We ran PBEsol in VASP 6.6.1 on 7 crystals that contain mercury. What came out is the Debye temperature, heat capacity at 300 K, shear modulus and minimum optical phonon frequency you see in the table.

\begin{tabular}{lrrrr}
\hline
crystal & elastic Debye temperature (K) & isobaric heat capacity at 300 K (J/(K·mol of atoms)) & shear modulus (GPa) & min. optical phonon at Γ (cm⁻¹) \\
\hline
Ti3Hg (Pm-3n) & 388 & 24 & 77 & 93.5 \\
ZnHgTeS (R3m) & 196 & 24 & 20 & 33.2 \\
CaHg2 (P6/mmm) & 165 & 26 & 21 & 42.5 \\
HgS (P6\_3mc) & 164 & 24 & 16 & 22.4 \\
CdHg2S3 (I-4m2) & 179 & 23 & 16 & 26.2 \\
Ga2HgS4 (I-4) & 252 & 23 & 23 & 59.3 \\
Hf2Hg (I4/mmm) & 222 & 25 & 50 & 89.5 \\
\hline
\end{tabular}

The minimum optical phonon frequency runs from 22.4 cm⁻¹ for HgS up to 93.5 cm⁻¹ for Ti3Hg. Put the shear modulus next to the minimum optical phonon frequency. Mostly, when one goes up, so does the other. Now group them. Crystals that contain sulfur: 4 of them, mean minimum optical phonon frequency 35.3 cm⁻¹. All the others: mean minimum optical phonon frequency 75.2 cm⁻¹.